Calculated degree of spin polarisation near the Fermi level and maximum atomic spin moment of crystals of three elements

For each of 16 crystals of three elements the table gives degree of spin polarisation near the Fermi level and maximum atomic spin moment from PBEsol calculations run in GPAW.

| crystal | degree of spin polarisation (%) | max. spin moment of an atom (μB) |
|---|---|---|
| CrFeGe (P6_3/mmc) | 18 | 2.0 |
| Al2CoCu3 (R-3m) | 35 | 0.8 |
| TiTaO4 (P-4m2) | 82 | 0.6 |
| MnCoTe2 (Pmma) | 2 | 2.5 |
| Fe3SO6 (R3) | 75 | 3.5 |
| Co6NiRu (Pm) | 36 | 1.7 |
| Mn2FeO3 (P-3m1) | 8 | 4.0 |
| MnNiP (P-62m) | 66 | 2.2 |
| BaMn3O4 (Cmmm) | 42 | 3.4 |
| FeSnH2 (Cmmm) | 56 | 2.1 |
| LaCeH6 (R-3m) | 98 | 0.8 |
| NiAuO2 (P6_3/mmc) | 62 | 0.7 |
| Fe2CoRh (P4/mmm) | 64 | 2.9 |
| CrCuTe2 (P-4m2) | 100 | 3.0 |
| MnFeNi6 (Pmm2) | 35 | 2.8 |
| Al2Co3Ni3 (P-6m2) | 75 | 1.2 |

A plot of maximum atomic spin moment against degree of spin polarisation near the Fermi level for these crystals would show scatter rather than a trend.